## Lattice parameter a and lattice parameter b across a set of crystals of space group P2/m that contain selenium

The table below lists the lattice parameter a and lattice parameter b of 8 crystals of space group P2/m that contain selenium, all calculated with LDA in VASP 6.6.1.

| crystal | a (Å) | b (Å) |
|---|---|---|
| HfNbV2Se8 | 6.3722 | 3.397 |
| LiGaSeS | 6.1010 | 3.594 |
| TiSnSe4 | 5.7483 | 3.602 |
| HfSnSe4 | 5.9268 | 3.706 |
| ZrSnSe4 | 5.8820 | 3.729 |
| PtSnSe4 | 5.2316 | 3.804 |
| Bi4Se3S3 | 6.9945 | 4.046 |
| Pb3TeSe2 | 7.5548 | 4.365 |

No crystal in the table exceeds Pb3TeSe2 in lattice parameter a (7.5548 Å), and none falls below PtSnSe4 (5.2316 Å). For these crystals, the lattice parameter a and the lattice parameter b appear to vary independently of each other.